Calculated mean nearest-neighbour distance and net spin moment per atom of crystals that contain tungsten

This table holds calculated mean nearest-neighbour distance and net spin moment per atom for 12 crystals that contain tungsten, obtained with PBE+D3(BJ) in GPAW.

| crystal | mean nearest-neighbour distance (Å) | net moment per atom (μB) |
|---|---|---|
| ReW2MoSe8 (P3m1) | 2.528 | 0.02 |
| ReW2MoSe8 (P-6m2) | 2.529 | 0.03 |
| ReW3S8 (P-6m2) | 2.404 | 0.04 |
| Nb2ReWS8 (P3m1) | 2.429 | 0.04 |
| TaReW2S8 (P-6m2) | 2.417 | 0.05 |
| VWMo2Se8 (P-6m2) | 2.516 | 0.07 |
| Re2W2Se3S5 (P3m1) | 2.440 | 0.07 |
| NbMnW2S8 (P3m1) | 2.389 | 0.08 |
| V2W2SeS7 (Pm) | 2.369 | 0.12 |
| VWSe2S2 (P3m1) | 2.420 | 0.13 |
| VWSeS3 (P3m1) | 2.400 | 0.14 |
| V2WMoO10 (P-4) | 1.726 | 0.14 |

ReW2MoSe8 (P-6m2) had the largest mean nearest-neighbour distance, 2.529 Å, and V2WMoO10 the smallest, 1.726 Å. On the whole, the net spin moment per atom fell as the mean nearest-neighbour distance rose, though not in every case. A counterexample was VWMo2Se8 compared with ReW3S8. Its mean nearest-neighbour distance of 2.516 Å exceeded the 2.404 Å of ReW3S8, but its net spin moment per atom of 0.07 μB was larger than the 0.04 μB of ReW3S8. Nb2ReWS8 and VWSe2S2 had nearly the same mean nearest-neighbour distance, 2.429 Å and 2.420 Å, but clearly different net spin moment per atom: 0.04 μB against 0.13 μB.